# Worked example with crystals of three elements: longitudinal speed of sound, refractive index and birefringence

Below you will find 6 crystals of three elements. Their longitudinal speed of sound, refractive index and birefringence were calculated with PBE, and the unnamed code was the program used. Strictly speaking, the mean atomic mass is not a result of these calculations but a value that follows from the formula.

```
crystal	mean atomic mass (u)	longitudinal speed of sound (km/s)	long-wavelength refractive index	birefringence, extraordinary less ordinary index
YSc2F9 (P-3m1)	29.15	6.985	1.46	0.00
Cs2SnCl6 (Fm-3m)	66.36	2.086	1.64	0.00
Al5GaN6 (P31m)	24.06	9.688	2.18	0.05
LiYTe2 (R3m)	87.76	2.442	2.31	0.09
CuScO2 (P6_3/mmc)	35.12	6.651	2.43	-0.16
HfPbO3 (cubic perovskite)	86.74	5.254	2.57	0.00
```

Among these crystals, Al5GaN6 has the highest longitudinal speed of sound (9.688 km/s). The lowest value, 2.086 km/s, is found for Cs2SnCl6. One trend stands out: when the longitudinal speed of sound is higher, the mean atomic mass is in most cases lower. Not every pair follows it. Compare LiYTe2 and Cs2SnCl6: the longitudinal speed of sound of LiYTe2 is 2.442 km/s, that of Cs2SnCl6 is 2.086 km/s, but for the mean atomic mass we find 87.76 u for LiYTe2 and 66.36 u for Cs2SnCl6, so the mean atomic mass of LiYTe2 is higher.